Calculated band gap and effective hole mass for crystals of space group R-3m that contain nitrogen

The table below lists the band gap and effective hole mass of 9 crystals of space group R-3m that contain nitrogen, all calculated with PBEsol in ABINIT.

```
crystal	band gap (eV)	hole mass (mₑ)
TiCdN2	0.80	0.312
ScInN2	1.84	0.408
ScAlIn2N4	1.73	0.576
Zr3Hf3N8	0.64	0.607
YScIn2N4	1.88	0.609
Zr5HfN8	0.55	0.618
ZnGeN2	0.77	0.622
ZrHf5N8	0.76	0.636
MgGeN2	2.38	0.717
```

Among these crystals, MgGeN2 has the largest band gap, 2.38 eV, and Zr5HfN8 the smallest band gap, 0.55 eV. Within this set, the effective hole mass does not follow the band gap in any obvious way. On average, crystals that contain zirconium (3 of them) show a band gap of 0.65 eV, and the others one of 1.57 eV.